**Calculated electron affinity, minimum direct gap and ionisation energy for films that contain germanium**

The table below lists electron affinity, minimum direct gap and ionisation energy for 17 films that contain germanium. All values are calculated, using AM05 in SIESTA 5.4.2. The structures were relaxed first, with PBEsol. These calculations used them as they were.

\begin{tabular}{lrrrrr}
\hline
crystal & crystal structure & film & electron affinity (eV) & minimum direct gap (eV) & ionisation energy (eV) \\
\hline
GeSnO4(001) & P-42\_1m & 6.1 Å & 6.42 & 1.260 & 7.67 \\
GeO2(110) & rutile & 9.4 Å & 6.23 & 1.244 & 7.48 \\
ZrGeSO3(001) & – & 10 Å, S at the surface & 4.68 & 1.503 & 5.74 \\
InAgGe2O6(11-20) & R-3 & 5.2 Å & 4.64 & 1.189 & 5.62 \\
Zn2GeSn2O8(100) & C2/m & 5.2 Å & 4.62 & 2.481 & 6.86 \\
ZrGeSeO3(001) & – & 10 Å, Se at the surface & 4.42 & 0.762 & 4.72 \\
Si3Ge2C(11-20) & P3m1 & 3.6 Å & 4.25 & 0.707 & 4.78 \\
Ge2PNO(010) & Cc & 9.3 Å & 4.23 & 1.310 & 5.52 \\
SnGeSiC(11-20) & P3m1 & 7.4 Å & 4.12 & 0.332 & 4.45 \\
GeSn4Te4Se(11-20) & R3m & 6.5 Å & 4.04 & 0.532 & 4.42 \\
Ge3TeSeS(11-20) & P3m1 & 9.9 Å & 4.03 & 0.765 & 4.65 \\
Ge2SnSe3(11-20) & P3m1 & 8.0 Å & 3.93 & 0.868 & 4.70 \\
Si3Ge2(001) & C2/m & 16.0 Å, H-capped & 3.60 & 1.034 & 4.57 \\
SiGeSn2(11-20) & R3m & 8.5 Å, H-capped & 3.52 & 1.050 & 4.34 \\
ZrGeO4(001) & – & 10 Å, O at the surface & 3.52 & 3.782 & 7.26 \\
SiGe(110) & zinc blende & 13.7 Å, H-capped & 3.36 & 0.953 & 4.31 \\
MgGeN2(100) & Pna2\_1 & 13.7 Å & 3.12 & 1.521 & 4.60 \\
\hline
\end{tabular}

There is a rough trend. A higher ionisation energy mostly comes with a larger electron affinity. ZrGeSeO3(001) and ZrGeO4(001) are a counterexample. With 7.26 eV against 4.72 eV, ZrGeO4(001) has the higher ionisation energy. But its electron affinity is smaller: 3.52 eV, against 4.42 eV for ZrGeSeO3(001). Likewise for Ge2SnSe3(11-20) and SnGeSiC(11-20). For Ge2SnSe3(11-20) the ionisation energy is 4.70 eV, for SnGeSiC(11-20) it is 4.45 eV. So Ge2SnSe3(11-20) has the higher ionisation energy. But the electron affinity of Ge2SnSe3(11-20) (3.93 eV) is smaller than that of SnGeSiC(11-20) (4.12 eV).